### Crystals that contain tantalum: elastic constant C12, shear modulus, elastic constant C11 and maximum zone-centre phonon frequency without LO shift

Calculated with PET-OMat-S in UPET 0.3.1, the elastic constant C12, shear modulus, elastic constant C11 and maximum zone-centre phonon frequency without LO shift of 7 crystals that contain tantalum are collected in the table below.

| crystal | C12 (GPa) | shear modulus (GPa) | C11 (GPa) | max. phonon at Γ, no LO shift (cm⁻¹) |
|---|---|---|---|---|
| TaNb4C5 (R-3m) | 172 | 159.09 | 491.30 | 629 |
| TaNbRu6 (P4/mmm) | 204 | 114.88 | 351.77 | 196 |
| Zr2TaSi2 (P4/mbm) | 93 | 95.63 | 292.64 | 429 |
| TiTaCo6 (P4/mmm) | 172 | 105.92 | 287.22 | 272 |
| Ta3NbC2N2 (P3m1) | 178 | 39.39 | 267.38 | 644 |
| TaVP2 (P4/mmm) | 193 | 57.68 | 232.35 | 345 |
| TaCu (CsCl type) | 183 | 25.21 | 188.32 | 155 |

- In general, a higher shear modulus goes with a higher elastic constant C11 in this table.
- Compare TiTaCo6 and Zr2TaSi2. Although the shear modulus of TiTaCo6 is higher (105.92 GPa against 95.63 GPa), its elastic constant C11 (287.22 GPa) is lower than the 292.64 GPa of Zr2TaSi2.
- Averaged over the 3 crystals that contain niobium, the elastic constant C11 comes to 370.15 GPa. For the others the mean is 250.13 GPa.
- The highest elastic constant C11 in the table belongs to TaNb4C5 (491.30 GPa), the lowest to TaCu (188.32 GPa).